# Computed ionisation energy and minimum direct gap of films with (100) faces

The table below holds calculated values of ionisation energy and minimum direct gap for 8 films with (100) faces. All of them come from PBEsol runs in VASP 6.6.1.

\begin{tabular}{lrrrr}
\hline
crystal & crystal structure & film & ionisation energy (eV) & minimum direct gap (eV) \\
\hline
SiO2(100) & P4\_32\_12 & 5.0 Å & 8.569 & 5.744 \\
HfTiO4(100) & P-42\_1m & 4.7 Å & 7.810 & 3.683 \\
Zr2SO3(100) & – & 10 Å, S at the surface & 6.568 & 1.634 \\
PbBr2(100) & rutile & 14.1 Å & 6.550 & 2.795 \\
LiAlBr4(100) & Cmmm & 8.4 Å & 6.180 & 1.481 \\
SiGeSn(100) & Ima2 & 8.2 Å, H-capped & 4.470 & 0.863 \\
LuYSc3N5(100) & – & 10 Å, Lu at the surface & 3.376 & 0.312 \\
CsRbO2(100) & Imm2 & 10.5 Å & 2.028 & 0.998 \\
\hline
\end{tabular}

The table shows a tendency for the minimum direct gap to increase with the ionisation energy. Compare Zr2SO3(100) with PbBr2(100): Zr2SO3(100) has the higher ionisation energy (6.568 eV versus 6.550 eV) but the smaller minimum direct gap (1.634 eV versus 2.795 eV).